Results for crystals of space group Imm2 that contain selenium: band gap, maximum zone-centre phonon frequency without LO shift and lattice parameter a

The table lists band gap, maximum zone-centre phonon frequency without LO shift and lattice parameter a for 6 crystals of space group Imm2 that contain selenium, calculated with LDA in SIESTA 5.4.2.

```
crystal      band gap (eV)  max. phonon at Γ, no LO shift (cm⁻¹)  a (Å)
Cd3Te2Se             0.536                                195.58  4.458
Cd4HgSe5             0.197                                211.12  4.260
ZnCd2Hg2Se5          0.000                                221.45  4.227
Zn3Te2Se             1.100                                230.48  4.195
Mg3Te2Se             2.134                                288.48  4.427
Zn7SeS6              2.037                                370.77  3.770
```

In most cases a larger lattice parameter a comes with a lower maximum zone-centre phonon frequency without LO shift. Not every pair follows this. For Mg3Te2Se the lattice parameter a is 4.427 Å, for ZnCd2Hg2Se5 it is 4.227 Å, yet the maximum zone-centre phonon frequency without LO shift of Mg3Te2Se, at 288.48 cm⁻¹, is higher than the 221.45 cm⁻¹ of ZnCd2Hg2Se5.